This table covers 12 films with (11-20) faces. Its columns hold the band gap, mean nearest-neighbour distance and surface energy, which we obtain from PBEsol calculations in VASP.

| crystal | crystal structure | film | band gap (eV) | mean nearest-neighbour distance (Å) | surface energy (J/m²) |
|---|---|---|---|---|---|
| Cs2O(11-20) | R-3m | 14.4 Å | 0.84 | 2.706 | 0.2 |
| HoScSb2(11-20) | R-3m | 4.2 Å | 0.00 | 2.881 | 0.8 |
| La2CCl(11-20) | R-3m | 5.7 Å | 0.00 | 2.575 | 1.1 |
| TiWN(11-20) | P3m1 | 4.5 Å | 0.00 | 1.983 | 2.9 |
| In3NiPd(11-20) | P3m1 | 6.7 Å | 0.00 | 2.649 | 1.0 |
| CoCu(11-20) | R-3m | 4.9 Å | 0.00 | 2.362 | 2.3 |
| Al2GaInSb4(11-20) | R3m | 11.0 Å | 0.49 | 2.672 | 0.5 |
| Gd2SeO2(11-20) | P-3m1 | 3.9 Å | 2.00 | 2.275 | 1.0 |
| BaTiNi2Sb2(11-20) | R3m | 4.3 Å | 0.37 | 2.437 | 1.0 |
| Hf2SN2(11-20) | P6_3/mmc | 3.6 Å | 1.05 | 2.114 | 1.6 |
| CuAuSnBi(11-20) | P3m1 | 8.7 Å | 0.00 | 2.658 | 0.7 |
| TaNbCN(11-20) | P3m1 | 9.0 Å | 0.00 | 2.118 | 3.3 |

Crystals with a higher surface energy mostly have a smaller mean nearest-neighbour distance. Compare HoScSb2(11-20) and Al2GaInSb4(11-20). The surface energy of HoScSb2(11-20) is higher, 0.8 J/m² against 0.5 J/m², but its mean nearest-neighbour distance is larger: 2.881 Å against 2.672 Å. On average, the surface energy is 2.6 J/m² for the 3 crystals that contain nitrogen and 1.0 J/m² for the others.